Calculations with PBE in CP2K 2026.2 provided the lattice parameter b and lattice parameter a of 7 crystals of space group Pc that contain nitrogen, which are listed in the table below. The mean atomic mass requires no calculation, since it is determined by the formula alone.

\begin{tabular}{lrrr}
\hline
crystal & b (Å) & mean atomic mass (u) & a (Å) \\
\hline
Os2P2NF & 5.5714 & 79.24 & 5.423 \\
Os2P2NCl & 5.6719 & 81.98 & 5.644 \\
Zn2SiGeN4 & 5.4016 & 35.94 & 5.169 \\
Ta2Nb4C3N3 & 6.0099 & 67.63 & 5.935 \\
AlGaPN & 7.0693 & 35.42 & 5.864 \\
Zn2SiSnN4 & 5.6100 & 41.70 & 5.321 \\
AlGaIn2N4 & 6.7878 & 47.80 & 5.800 \\
\hline
\end{tabular}

The largest lattice parameter a in the table belongs to Ta2Nb4C3N3 (5.935 Å), the smallest to Zn2SiGeN4 (5.169 Å). The lattice parameter a and the lattice parameter b tend to rise together: where the lattice parameter a is larger, the lattice parameter b is mostly larger too. The comparison of Os2P2NF with Zn2SiSnN4 departs from the trend: the lattice parameter a is 5.423 Å for Os2P2NF and 5.321 Å for Zn2SiSnN4, but the lattice parameter b is 5.5714 Å and 5.6100 Å, so Os2P2NF has the smaller value.